Calculated maximum gap near the Fermi level and distance to the site's neighbours for point defects in crystals that contain cadmium

Here are 14 point defects in crystals that contain cadmium. The columns show maximum gap near the Fermi level and distance to the site's neighbours. These are calculated values. The method is PBEsol, and the program is Quantum ESPRESSO.

| crystal | crystal structure | defect | max. gap near the Fermi level (eV) | mean distance to neighbours (Å) |
|---|---|---|---|---|
| Cd3SeS2 | P3m1 | I-doped, cell of 36 atoms | 0.528 | 2.9866 |
| Cd4TeS3 | P-43m | Br-doped, cell of 32 atoms | 0.590 | 2.8888 |
| ZnCdSeS | R3m | 14.3% Br | 0.959 | 2.7659 |
| Cd6SeS5 | Cm | Te-doped, cell of 24 atoms | 0.778 | 2.7593 |
| CaCd2P2 | P-3m1 | Li-doped, cell of 30 atoms | 0.958 | 2.7591 |
| CdPbSeS | R3m | Zn-doped, cell of 28 atoms | 0.418 | 2.6532 |
| Sc2CdS4 | spinel | Ca-doped, cell of 28 atoms | 1.208 | 2.6124 |
| ZnCdSe2 | P-4m2 | Mg-doped, cell of 32 atoms | 0.794 | 2.5671 |
| Al2CdS4 | spinel | 6.25% Mg | 2.404 | 2.5578 |
| CdCl2 | – | S-doped, sheet, cell of 36 atoms | 3.034 | 2.5489 |
| TiCdCl6 | – | Hf-doped, sheet, cell of 32 atoms | 2.079 | 2.4536 |
| CsCdF3 | cubic perovskite | 4.17% O | 2.633 | 2.2088 |
| Sc2CdO4 | R3m | Zn-doped, cell of 28 atoms | 3.084 | 2.0146 |
| CdSeO3 | Pnma | 4.17% N | 2.268 | 1.7540 |

I-doped Cd3SeS2 has the largest distance to the site's neighbours in the table, at 2.9866 Å. CdSeO3 with 4.17% N has the smallest, at 1.7540 Å. The distance to the site's neighbours tends to go against the maximum gap near the Fermi level. Crystals whose maximum gap near the Fermi level is larger mostly have a distance to the site's neighbours that is smaller. ZnCdSeS with 14.3% Br and Zn-doped CdPbSeS break this trend. ZnCdSeS with 14.3% Br has the larger maximum gap near the Fermi level of the two, 0.959 eV against 0.418 eV. Yet its distance to the site's neighbours is larger: 2.7659 Å against 2.6532 Å. A similar maximum gap near the Fermi level does not mean a similar distance to the site's neighbours. S-doped CdCl2 has 3.034 eV and Zn-doped Sc2CdO4 has 3.084 eV. Yet their distance to the site's neighbours values are 2.5489 Å and 2.0146 Å.